### Computed maximum atomic spin moment and density of states near the Fermi level for point defects in crystals that contain iron

This table covers 10 point defects in crystals that contain iron. For each it gives maximum atomic spin moment and density of states near the Fermi level, as calculated with PBEsol using GPAW 26.7.0. The structures were relaxed with r2SCAN before these calculations.

```
crystal    crystal structure                      defect  max. spin moment of an atom (μB)  DOS within 0.4 eV of the Fermi level (states/eV per atom)
Fe2B                  I4/mcm   C-doped, cell of 24 atoms                               1.9                                                      0.842
Sr2FeClO3             P4/nmm                     16.7% N                               3.5                                                      0.384
AlFe3                  Fm-3m  Ge-doped, cell of 32 atoms                               2.4                                                      1.013
FeCo               CsCl type  Li-doped, cell of 32 atoms                               2.7                                                      0.812
FeCo2Ge              Heusler  Sn-doped, cell of 32 atoms                               2.7                                                      1.162
GaFe3             Cu3Au type  Sn-doped, cell of 32 atoms                               2.3                                                      0.654
Fe3Ge             Cu3Au type  As-doped, cell of 32 atoms                               2.2                                                      1.046
Fe                       fcc                    6.25% Co                               2.4                                                      1.529
Fe11Si5                Pm-3m                      20% Sb                               2.7                                                      0.934
Fe5SiB2               I4/mcm  Al-doped, cell of 32 atoms                               2.1                                                      0.898
```

Sr2FeClO3 with 16.7% N has the largest maximum atomic spin moment in the table, 3.5 μB. C-doped Fe2B has the smallest maximum atomic spin moment, 1.9 μB. Knowing the density of states near the Fermi level of a crystal here says little about its maximum atomic spin moment.